**Results: density of states near the Fermi level, distance to the site's neighbours and change in volume per atom of point defects in crystals that contain indium**

This page collects the density of states near the Fermi level, distance to the site's neighbours and change in volume per atom of 7 point defects in crystals that contain indium, as calculated with r2SCAN in VASP.

```
crystal,crystal structure,defect,DOS within 0.4 eV of the Fermi level (states/eV per atom),mean distance to neighbours (Å),change in volume (%)
Ti2In5,P4/mbm,25% Zr,0.61,3.09,2.6
In3Pd2,P-3m1,11.1% Pb,0.28,2.84,2.2
In2Ag,I4/mcm,12.5% Cd,0.37,3.01,1.3
InPd5P,P4/mmm,25% As,0.21,2.48,1.1
LaInAu,P-62m,"Ag-doped, cell of 27 atoms",0.52,3.01,0.2
In2Pt,antifluorite,"Ir-doped, cell of 24 atoms",0.41,2.75,-0.3
In4SbAs2N,Pmm2,25% C,0.18,2.20,-6.6
```

A larger distance to the site's neighbours tends to go with a higher density of states near the Fermi level, although not in every case. This does not hold for In3Pd2 with 11.1% Pb and Ir-doped In2Pt. The distance to the site's neighbours of In3Pd2 with 11.1% Pb is larger (2.84 Å against 2.75 Å), but its density of states near the Fermi level of 0.28 states/eV per atom is lower than the 0.41 states/eV per atom of Ir-doped In2Pt. The density of states near the Fermi level ranges from 0.18 states/eV per atom for In4SbAs2N with 25% C up to 0.61 states/eV per atom for Ti2In5 with 25% Zr.